# Crystals of space group I4_1md that contain oxygen: maximum zone-centre phonon frequency without LO shift, formation energy and lattice parameter c

I ran PBEsol calculations in the unnamed plane-wave code for 6 crystals of space group I4_1md that contain oxygen, and the table collects the resulting maximum zone-centre phonon frequency without LO shift, formation energy and lattice parameter c.

```
crystal  max. phonon at Γ, no LO shift (cm⁻¹)  formation energy (eV/atom)  c (Å)
TiSiO4                                  872.4                       -2.87  5.708
VSiO4                                   853.8                       -2.55  5.731
AlIrO4                                  776.0                       -1.78  5.969
GaIrO4                                  747.1                       -1.28  6.153
HfSnO4                                  767.9                       -2.59  6.443
InIrO4                                  739.5                       -1.07  6.525
```

InIrO4 has the highest formation energy here (-1.07 eV/atom), while TiSiO4 sits at the other end with -2.87 eV/atom. As a rule of thumb, the maximum zone-centre phonon frequency without LO shift and the formation energy pull in opposite directions here: where the maximum zone-centre phonon frequency without LO shift is higher, the formation energy tends to be lower.

The rule does not hold for VSiO4 compared with HfSnO4. Its maximum zone-centre phonon frequency without LO shift is higher (853.8 cm⁻¹ versus 767.9 cm⁻¹), but its formation energy is higher (-2.55 eV/atom versus -2.59 eV/atom). The 3 crystals that contain iridium have a mean formation energy of -1.38 eV/atom, the others one of -2.67 eV/atom.